Calculated densities of states near the Fermi level for crystals of two elements

The table lists the densities of states near the Fermi level of 15 crystals of two elements, calculated with LDA in Quantum ESPRESSO. The calculations used structures previously relaxed with r2SCAN. The column for mean atomic mass is derived from the formula and does not depend on the calculations.

| crystal | mean atomic mass (u) | DOS within 0.2 eV of the Fermi level (states/eV per atom) |
|---|---|---|
| TiH2 (fluorite) | 16.63 | 0.6 |
| Si3C (Fmm2) | 24.07 | 0.1 |
| Si5C (I-4m2) | 25.41 | 0.1 |
| CaSi2 (R-3m) | 32.08 | 0.2 |
| KS (P6_3/mmc) | 35.58 | 3.3 |
| NiSi (Pnma) | 43.39 | 0.3 |
| VMn3 (Cu3Au type) | 53.94 | 1.5 |
| TiSe (NiAs type) | 63.42 | 0.7 |
| CoGe2 (rutile) | 68.06 | 0.5 |
| Zr3O (R-3c) | 72.42 | 0.5 |
| Cu2Pt (P2_1/m) | 107.39 | 0.5 |
| PdTe (zinc blende) | 117.01 | 0.8 |
| IrGe (Pnma) | 132.43 | 0.5 |
| AuSn4 (Ccce) | 134.36 | 0.5 |
| SiPb2 (Imm2) | 147.49 | 0.2 |

The mean density of states near the Fermi level is 0.2 states/eV per atom among the 5 crystals that contain silicon and 0.9 states/eV per atom among the remainder. Sorting the crystals by mean atomic mass does not produce any clear ordering in density of states near the Fermi level.